We calculate the bulk modulus and transverse speed of sound of 18 crystals that contain tungsten with EAM, using LAMMPS, and collect the values in the table below.

| crystal | structure | bulk modulus (GPa) | transverse speed of sound (km/s) |
|---|---|---|---|
| TaW6 | R-3 | 291.65 | 2.745 |
| Ta2Co9W | R3m | 212.43 | 1.983 |
| Ti4W5 | P-3m1 | 221.95 | 2.856 |
| AlNiWMo | F-43m | 144.16 | 2.092 |
| Ta2W2Mo | Fmm2 | 249.86 | 2.529 |
| TaPt2W5 | P-4m2 | 270.57 | 2.515 |
| TaFe2W | Heusler | 225.77 | 2.370 |
| TaW3Mo2 | Amm2 | 276.01 | 2.840 |
| Ta2CoW | Heusler | 168.46 | 1.847 |
| TaW2Mo | C2/c | 265.66 | 2.731 |
| ReW3 | P2/m | 442.92 | 3.194 |
| Ta2W3Mo | Cmm2 | 258.64 | 2.577 |
| TaW3Mo | Fmm2 | 275.70 | 2.735 |
| TaW7 | P2/m | 294.35 | 2.762 |
| TiTa2W3 | P2/m | 220.19 | 2.486 |
| Ag3W5 | C2/m | 242.89 | 2.392 |
| TiCu4W | F-43m | 153.96 | 2.554 |
| TaW2Mo | P2/m | 265.12 | 2.733 |

The transverse speed of sound ranges from 1.847 km/s for Ta2CoW to 3.194 km/s for ReW3. The transverse speed of sound and the bulk modulus largely go together: a higher transverse speed of sound usually comes with a higher bulk modulus. The tendency does not hold for Ti4W5 and TaPt2W5. With 2.856 km/s against 2.515 km/s, Ti4W5 has the higher transverse speed of sound, yet its bulk modulus is lower: 221.95 GPa against 270.57 GPa.